Density and band gap across crystals that contain gallium

Below are density and band gap of 9 crystals that contain gallium. None of the values is measured. They were computed in SIESTA with LDA. LDA usually gives volumes slightly smaller than measured. Densities therefore come out slightly too high.

| crystal | structure | density (g/cm³) | band gap (eV) |
|---|---|---|---|
| Ga3InAs4 | Amm2 | 5.461 | 0.00 |
| Al2Ga2SbP3 | Pm | 3.859 | 0.56 |
| LiGaTe2 | I-42d | 4.800 | 1.74 |
| GaTlSeS | P-6m2 | 6.424 | 0.00 |
| Ga4InSb3P2 | Imm2 | 5.315 | 0.00 |
| BeAlGaO4 | P2_1/m | 3.829 | 3.63 |
| Li2Ga2TeS3 | C2 | 3.678 | 2.51 |
| AlGaSbAs | Cm | 4.796 | 0.33 |
| Ga2SiTe | P3m1 | 4.872 | 0.00 |

- At the top of the density range is GaTlSeS, with 6.424 g/cm³. At the bottom is Li2Ga2TeS3, with 3.678 g/cm³.
- The band gap and the density tend to move in opposite directions. Crystals with a larger band gap mostly have a lower density.
- LiGaTe2 and Al2Ga2SbP3 form an exception. LiGaTe2 has a larger band gap (1.74 eV against 0.56 eV). Its density is higher all the same (4.800 g/cm³ against 3.859 g/cm³).
- Of the crystals listed, 3 contain aluminium. On average, their density is 4.161 g/cm³. For the others it is 5.092 g/cm³.